Crystals of space group R3: bulk modulus and elastic constant C33

The table below holds 10 crystals of space group R3. Its columns give the bulk modulus and elastic constant C33. The values come from calculations with MACE-MPA-0+D3(BJ) in MACE. Unlike the other columns, the mean atomic mass is not computed. It is taken from the formula.

| crystal | mean atomic mass (u) | bulk modulus (GPa) | C33 (GPa) |
|---|---|---|---|
| BiSbI6 | 136.5 | 9.3 | 16.03 |
| Al2GaInSe6 | 71.2 | 73.2 | 112.46 |
| ScBi3O6 | 76.8 | 97.2 | 101.78 |
| LaSc2RuO6 | 42.6 | 131.3 | 158.40 |
| LaGaIn2O6 | 53.4 | 136.2 | 171.80 |
| Li2SnTeO6 | 35.6 | 137.0 | 248.43 |
| MgZn5O6 | 37.3 | 138.4 | 201.38 |
| YGaIn2O6 | 48.4 | 154.1 | 204.36 |
| ScGaIn2O6 | 44.0 | 167.5 | 231.46 |
| Hf3Si3N8 | 52.3 | 169.0 | 313.64 |

The bulk modulus is highest for Hf3Si3N8 (169.0 GPa). It is lowest for BiSbI6 (9.3 GPa). A higher elastic constant C33 usually means a higher bulk modulus in this table. The link is a tendency, not an exact one. One exception is Li2SnTeO6 against YGaIn2O6. Li2SnTeO6 has the higher elastic constant C33 (248.43 GPa against 204.36 GPa). Yet its bulk modulus is lower: 137.0 GPa against 154.1 GPa.